## Band gap and volume per atom of crystals of space group Pmm2

We calculated the band gap and volume per atom of 6 crystals of space group Pmm2 at the PBEsol level with ABINIT 10.8.3. The values are listed in the table below. The mean atomic mass is fixed by the chemical formula and is therefore not a result of the calculations.

| crystal | band gap (eV) | volume per atom (Å³) | mean atomic mass (u) |
|---|---|---|---|
| PbSnS2 | 0.000 | 24.895 | 98 |
| TaSiSnC | 0.000 | 16.530 | 85 |
| In4SbP2N | 0.000 | 24.329 | 82 |
| MgPbSeS | 0.539 | 30.038 | 86 |
| TiSnPb2O6 | 2.128 | 13.172 | 68 |
| BaSrHfTiO6 | 2.550 | 13.178 | 55 |

The mean atomic mass and the volume per atom are positively correlated in this set, in that a higher mean atomic mass usually goes together with a larger volume per atom. PbSnS2 and MgPbSeS provide a counterexample. The mean atomic mass of PbSnS2 is higher (98 u against 86 u), but the volume per atom of PbSnS2 is smaller (24.895 Å³ against 30.038 Å³). Across the table, the volume per atom is largest for MgPbSeS (30.038 Å³) and smallest for TiSnPb2O6 (13.172 Å³). TaSiSnC (85 u) and MgPbSeS (86 u) differ little in mean atomic mass. Their volumes per atom, 16.530 Å³ and 30.038 Å³, are however clearly distinct.

Calculations at the PBEsol level generally underestimate band gaps relative to experiment.